## Mean nearest-neighbour distance and work function of films with (111) faces

This page collects calculated values of mean nearest-neighbour distance and work function for 13 films with (111) faces. All calculations were carried out in VASP 6.6.1 with PBE.

| crystal | crystal structure | film | mean nearest-neighbour distance (Å) | work function (eV) |
|---|---|---|---|---|
| NiCu2(111) | – | 13 Å, Cu at the surface | 2.3505 | 5.004 |
| Co(111) | fcc | 10.2 Å | 2.4470 | 5.004 |
| TeS3(111) | Im-3m | 4.8 Å | 2.5717 | 5.865 |
| NbRu3(111) | Cu3Au type | 4.5 Å | 2.5745 | 4.685 |
| Au2Ru3(111) | – | 11 Å, Au at the surface | 2.6428 | 5.207 |
| Rh(111) | fcc | 15.3 Å | 2.6793 | 5.142 |
| ZnAl3(111) | Cu3Au type | 13.9 Å | 2.8285 | 4.094 |
| Zn3Ag3Au2(111) | – | 10 Å, Zn at the surface | 2.8302 | 4.560 |
| InAg3(111) | Cu3Au type | 7.3 Å | 2.9741 | 4.367 |
| In2Cd3Ag3(111) | – | 10 Å, Cd at the surface | 2.9861 | 3.916 |
| In(111) | bcc | 5.5 Å | 3.1928 | 4.069 |
| La9InSn2(111) | – | 9 Å, Sn at the surface | 3.4316 | 3.004 |
| CsK3(111) | – | 12 Å, Cs at the surface | 4.5427 | 1.822 |

The work function is largest for TeS3(111) and smallest for CsK3(111), with values of 5.865 eV and 1.822 eV respectively. A larger work function usually goes with a smaller mean nearest-neighbour distance in this table. The trend does not hold for Au2Ru3(111) and NiCu2(111). Although the work function of Au2Ru3(111) is larger (5.207 eV compared with 5.004 eV), its mean nearest-neighbour distance of 2.6428 Å is larger than the 2.3505 Å of NiCu2(111). A second departure is seen for Rh(111) relative to NbRu3(111): the work function of Rh(111) is larger, 5.142 eV versus 4.685 eV, whereas its mean nearest-neighbour distance is larger, 2.6793 Å versus 2.5745 Å.